Crystals that contain tungsten: formation energies

For 20 crystals that contain tungsten, we calculated the formation energies with PBEsol, using VASP. The results are collected in the table below. The mean atomic mass is not a result of the calculations. It follows directly from the formula.

| crystal | structure | mean atomic mass (u) | formation energy (eV/atom) |
|---|---|---|---|
| CrW3O12 | Pmm2 | 49.72 | -2.014 |
| RuWO5 | P4/nmm | 52.13 | -1.456 |
| ZrWN2O2 | C2/m | 55.85 | -1.753 |
| WO3 | P2_1/c | 57.96 | -2.211 |
| W2MoSi3C3 | I4mm | 64.88 | 0.286 |
| ZrWMoN3 | Cmc2_1 | 68.84 | -0.887 |
| WS3 | Imma | 70.00 | -0.299 |
| ZrVWC2 | R3m | 70.01 | -0.427 |
| RuWSi3Ge | P4mm | 73.63 | -0.283 |
| NbW3Si7Ge | Imm2 | 76.14 | -0.426 |
| Ti4TaW3C4 | Cm | 81.00 | -0.479 |
| W4MoSi7Ge3 | Cm | 83.05 | -0.339 |
| TaW2Si3Ge3 | Cm | 94.53 | -0.274 |
| HfTaW2N4 | Cm | 97.89 | -1.021 |
| W3Si2Ge4 | Fmm2 | 99.80 | -0.142 |
| HfWSe5 | I4mm | 108.17 | -0.152 |
| W4CS | I-4m2 | 129.91 | 0.438 |
| W3Sb7 | Im-3m | 140.38 | 0.133 |
| CoPtW8Si2 | P422 | 148.41 | -0.111 |
| PtRuW6 | P4/mmm | 174.90 | 0.125 |

As a rule, the mean atomic mass tends to be higher where the formation energy is higher. Against the tendency, the mean atomic mass of W2MoSi3C3 is lower than that of HfTaW2N4 (64.88 u against 97.89 u), even though W2MoSi3C3 has the higher formation energy (0.286 eV/atom against -1.021 eV/atom).